Calculated minimum direct gaps for crystals that contain indium

Let's look at 10 crystals that contain indium. We use VASP with B3LYP to calculate their minimum direct gaps, and the table sums them up. We take the crystal structures as relaxed beforehand with r2SCAN, and compute everything here on top of them. The mean atomic mass in the table doesn't come from the calculations. We get it straight from the formula.

```
crystal      structure  minimum direct gap (eV)  mean atomic mass (u)
Y3InN4            R-3m                      2.9                    55
In6SbAsP4         C222                      1.0                    84
AlIn2Sb3          Imm2                      1.0                   104
AlGaIn2O6           Cm                      3.5                    42
Y2Sc2AlInN6       P2/m                      2.4                    41
Ga5InN6           P3m1                      2.4                    46
In3As2P           Imm2                      0.9                    88
In2TeS          Pmn2_1                      2.3                    97
Sc2InBN4          P3m1                      2.4                    34
AlIn2As3          Imm2                      1.3                    80
```

When the mean atomic mass goes up, the minimum direct gap mostly goes down. One exception shows up with Y3InN4 and Y2Sc2AlInN6: Y3InN4 has the higher mean atomic mass (55 u against 41 u), and still its minimum direct gap is larger, 2.9 eV against 2.4 eV. Of all these crystals, In3As2P shows the smallest minimum direct gap at 0.9 eV, while AlGaIn2O6 reaches 3.5 eV, the largest minimum direct gap here. We get a mean minimum direct gap of 1.1 eV for the 3 crystals that contain arsenic and 2.4 eV for all the others.